# Properties of crystals that contain oxygen: maximum zone-centre phonon frequency without LO shift and density

Using SevenNet 0.13.0, the maximum zone-centre phonon frequency without LO shift and density of 11 crystals that contain oxygen were calculated with SevenNet-l3i5. The results are tabulated below.

```
crystal	structure	max. phonon at Γ, no LO shift (cm⁻¹)	density (g/cm³)
TiMnO4	Cmmm	755.2	4.475
Al4CdSnO8	F-43m	714.1	4.900
LaTaTe2O2	R-3m	634.1	8.080
LiGaO2	Cmmm	626.6	3.882
MgO	zinc blende	475.4	2.719
TlAg2AsO4	I-42m	706.5	6.902
NaYGe2O6	P4/mmm	758.1	5.452
CsO2	I4/mmm	1108.9	3.733
BaSrTa2O6	Fm-3m	698.7	8.226
LaAuO3	cubic perovskite	621.0	8.883
AlGaIn2O4	P-3m1	640.6	6.343
```

In these data, the density gives no clear indication of the maximum zone-centre phonon frequency without LO shift. Of the listed crystals, LaAuO3 has the highest density, at 8.883 g/cm³, and MgO the lowest, at 2.719 g/cm³.